Using GPAW 26.7.0 with PBE, we calculated the defect formation energy and maximum gap near the Fermi level of 9 hydrogen interstitials. The table summarises these values.

| crystal | crystal structure | defect | defect formation energy (eV) | max. gap near the Fermi level (eV) |
|---|---|---|---|---|
| MnGa2Se4 | I-42m | H interstitial, cell of 29 atoms | 0.7 | 0.6 |
| Si5GeC4 | I-4 | H interstitial, cell of 41 atoms | 1.8 | 0.6 |
| Sn2SeS3 | Ima2 | H interstitial, cell of 25 atoms | 0.4 | 0.6 |
| FeBO3 | R-3c | H interstitial, cell of 41 atoms | 0.1 | 0.7 |
| Al5GaAs6 | Cm | H interstitial, cell of 37 atoms | 1.7 | 1.0 |
| Al4As3P | Amm2 | H interstitial, cell of 33 atoms | 1.8 | 1.2 |
| AlInO3 | R3c | H interstitial, cell of 41 atoms | 1.9 | 2.1 |
| SiO2 | C2 | H interstitial, cell of 25 atoms | 2.3 | 4.7 |
| Cs2NaYF6 | Fm-3m | H interstitial, cell of 31 atoms | 4.2 | 6.3 |

There is a general tendency for the defect formation energy to be higher in crystals whose maximum gap near the Fermi level is larger. Compare the H interstitial in FeBO3 with the H interstitial in MnGa2Se4. Although the maximum gap near the Fermi level of the H interstitial in FeBO3 (0.7 eV) is larger than that of the H interstitial in MnGa2Se4 (0.6 eV), the defect formation energy of the H interstitial in FeBO3 (0.1 eV) is lower than that of the H interstitial in MnGa2Se4 (0.7 eV). We treat the defects as neutral, and we take the pure elements as the reservoir for atoms that are added or removed.